We calculate the density of states near the Fermi level and Fermi velocity of 7 crystals of four elements with PBEsol+SOC, using VASP 6.6.1, and collect the values in the table below. All calculations use structures relaxed beforehand with PBEsol. The calculations do not produce the mean atomic mass. It comes directly from the chemical formula.

\begin{tabular}{lrrr}
\hline
crystal & mean atomic mass (u) & DOS within 0.2 eV of the Fermi level (states/eV per atom) & mean Fermi velocity (×10⁵ m/s) \\
\hline
TiGeSnC (P3m1) & 62.80 & 0.69 & 2.714 \\
GeSnPbC (P3m1) & 102.64 & 0.50 & 6.570 \\
HfGeSnC (P3m1) & 95.46 & 0.48 & 3.719 \\
AuAsPI (Pmm2) & 107.44 & 0.47 & 7.098 \\
TaGeSnC (P3m1) & 96.08 & 0.47 & 4.387 \\
CuAsPI (Pmm2) & 74.09 & 0.38 & 7.022 \\
AgAsPI (Pmm2) & 85.17 & 0.37 & 7.048 \\
\hline
\end{tabular}

TiGeSnC marks the lower end of the Fermi velocity values with 2.714 ×10⁵ m/s, and AuAsPI the upper end with 7.098 ×10⁵ m/s. Ranking the crystals by density of states near the Fermi level and by Fermi velocity gives broadly opposite orders, with a higher density of states near the Fermi level usually meaning a lower Fermi velocity. Counter to this tendency, the Fermi velocity of AuAsPI (7.098 ×10⁵ m/s) is higher than that of CuAsPI (7.022 ×10⁵ m/s), even though the density of states near the Fermi level of AuAsPI is higher (0.47 states/eV per atom vs 0.38 states/eV per atom). The 4 crystals that contain germanium have a mean Fermi velocity of 4.348 ×10⁵ m/s, the others a mean of 7.056 ×10⁵ m/s. Replacing one element by the next heavier one in its group raises the Fermi velocity at each step: CuAsPI 7.022 ×10⁵ m/s, AgAsPI 7.048 ×10⁵ m/s, AuAsPI 7.098 ×10⁵ m/s.